**Crystals that contain palladium: Fermi velocity and density of states near the Fermi level**

This covers 8 crystals that contain palladium. The Fermi velocity and density of states near the Fermi level in the table were all obtained from r2SCAN calculations in VASP. Before these calculations, the structures had been relaxed with PBE, which is another method.

```
crystal   structure  mean Fermi velocity (×10⁵ m/s)  DOS within 0.2 eV of the Fermi level (states/eV per atom)
Ag3Pd        I4/mmm                           10.95                                                       0.27
NiPdGe2        Pmm2                            6.55                                                       0.29
AuPdSn2       P-3m1                            9.99                                                       0.34
Au2PdSn       F-43m                            9.13                                                       0.35
PdPtSn2       P-3m1                            9.07                                                       0.41
CoCuPd         P3m1                            3.77                                                       0.79
LiPd3    Cu3Au type                            3.22                                                       0.95
Pd2Rh     CdI2 type                            2.94                                                       1.88
```

Broadly, the crystals with a higher density of states near the Fermi level are the ones with a lower Fermi velocity, though there are exceptions. A case that breaks the pattern is Au2PdSn. Its density of states near the Fermi level is higher than that of NiPdGe2 (0.35 states/eV per atom vs. 0.29 states/eV per atom), and still its Fermi velocity is higher, 9.13 ×10⁵ m/s against 6.55 ×10⁵ m/s for NiPdGe2.